### Point defects in crystals that contain sulfur: distance to the site's neighbours and change in volume per atom

The 10 point defects in crystals that contain sulfur in this table are compared by distance to the site's neighbours and change in volume per atom. The calculations used r2SCAN+D3(BJ) and were run in VASP.

| crystal | crystal structure | defect | mean distance to neighbours (Å) | change in volume (%) |
|---|---|---|---|---|
| Pt4Te3Se3S2 | P3m1 | 25% Cl | 2.6827 | 0.494 |
| Mo2TeSe2S | P3m1 | Br-doped, cell of 24 atoms | 2.6427 | 0.415 |
| W2TeSeS2 | P3m1 | Nb-doped, cell of 24 atoms | 2.5889 | 0.718 |
| VWMo2S8 | Pmm2 | 6.25% As | 2.5320 | −0.016 |
| TiMoS4 | P-6m2 | 6.25% Cl | 2.4947 | −0.471 |
| TiZnAs2S8 | C2 | 12.5% P | 2.2053 | 1.200 |
| Mo4TeSe4S3 | Pm | As-doped, cell of 24 atoms | 2.5250 | −0.981 |
| TaWS4 | P-6m2 | Cr-doped, cell of 24 atoms | 2.3521 | −0.951 |
| Zr2TiVS8 | P-3m1 | As-doped, cell of 36 atoms | 2.5627 | −0.615 |
| TaMoSe3S | P3m1 | P-doped, cell of 24 atoms | 2.4308 | 0.269 |

Sorted by change in volume per atom, the crystals show no systematic order in distance to the site's neighbours. The change in volume per atom is largest for TiZnAs2S8 with 12.5% P (1.200 %) and smallest for As-doped Mo4TeSe4S3 (−0.981 %).